## Calculated mean nearest-neighbour distance, density of states near the Fermi level and formation energy of crystals that contain titanium

The table below lists the mean nearest-neighbour distance, density of states near the Fermi level and formation energy of 9 crystals that contain titanium. I calculated all values with LDA in VASP.

| crystal | structure | mean nearest-neighbour distance (Å) | DOS within 0.2 eV of the Fermi level (states/eV per atom) | formation energy (eV/atom) |
|---|---|---|---|---|
| ZrTiN2 | R-3m | 2.156 | 0.38 | -2.14 |
| Ti2VC3 | Immm | 2.092 | 0.33 | -0.79 |
| ZrTiSi4 | Amm2 | 2.514 | 0.23 | -0.71 |
| ZrTiNi2Si4 | Pm | 2.404 | 0.33 | -0.67 |
| ZrTi2TaSi4 | Pmmm | 2.599 | 0.52 | -0.53 |
| TiCo2Ir | P4/mmm | 2.552 | 1.06 | -0.51 |
| BaTiAg2Sb4 | P4mm | 2.915 | 0.53 | -0.34 |
| TiNi5 | F-43m | 2.389 | 1.05 | -0.26 |
| TiTaGe2 | P4/mmm | 2.744 | 0.76 | -0.24 |

A larger mean nearest-neighbour distance tends to come with a higher formation energy here, although the pattern is not strict. Not every pair fits. The formation energy of ZrTi2TaSi4 is lower than that of TiNi5 (-0.53 eV/atom against -0.26 eV/atom), although the mean nearest-neighbour distance of ZrTi2TaSi4 is larger (2.599 Å against 2.389 Å). Of all entries, BaTiAg2Sb4 has the largest mean nearest-neighbour distance, at 2.915 Å, and Ti2VC3 the smallest, at 2.092 Å.